### Formation energy and volume per atom results for crystals that contain lead

The following formation energy and volume per atom values were obtained from SevenNet calculations with SevenNet-0. The set comprised 11 crystals that contain lead. Unlike the other columns, the mean atomic mass came directly from the composition.

```
crystal             mean atomic mass (u)  formation energy (eV/atom)  volume per atom (Å³)
TiAl2PbO6 (I-42m)                     41                     -2.4037                 10.40
Mg3PbF8 (Pm-3m)                       36                     -3.0030                 12.17
HfTiPb2O6 (Imm2)                      74                     -2.4682                 13.70
HfTiPb2O6 (I4mm)                      74                     -2.4680                 13.74
BaNb2PbO6 (P4/mmm)                    63                     -2.3852                 14.07
CaZrNbPbO6 (F-43m)                    53                     -2.5271                 14.14
HfSnPb2O6 (P4/mmm)                    81                     -1.9981                 14.18
ZrNbPb2O6 (Fm-3m)                     69                     -2.1864                 14.39
CaZr2PbO6 (Amm2)                      53                     -2.8386                 14.53
YPb2BiO6 (P4/mmm)                     81                     -1.5108                 16.38
BaPbCl2F2 (R-3m)                      76                     -2.3399                 26.67
```

- YPb2BiO6 came out with the highest formation energy, -1.5108 eV/atom. At the other end, Mg3PbF8 gave -3.0030 eV/atom.
- In most cases, the crystals with the higher formation energy also showed the higher mean atomic mass.
- Against the tendency, BaNb2PbO6 shows a higher formation energy than HfTiPb2O6 (Imm2) (-2.3852 eV/atom vs. -2.4682 eV/atom), while its mean atomic mass is lower (63 u vs. 74 u).
- TiAl2PbO6 and BaNb2PbO6 had nearly the same formation energy (-2.4037 eV/atom and -2.3852 eV/atom) but clearly different mean atomic mass: 41 u against 63 u.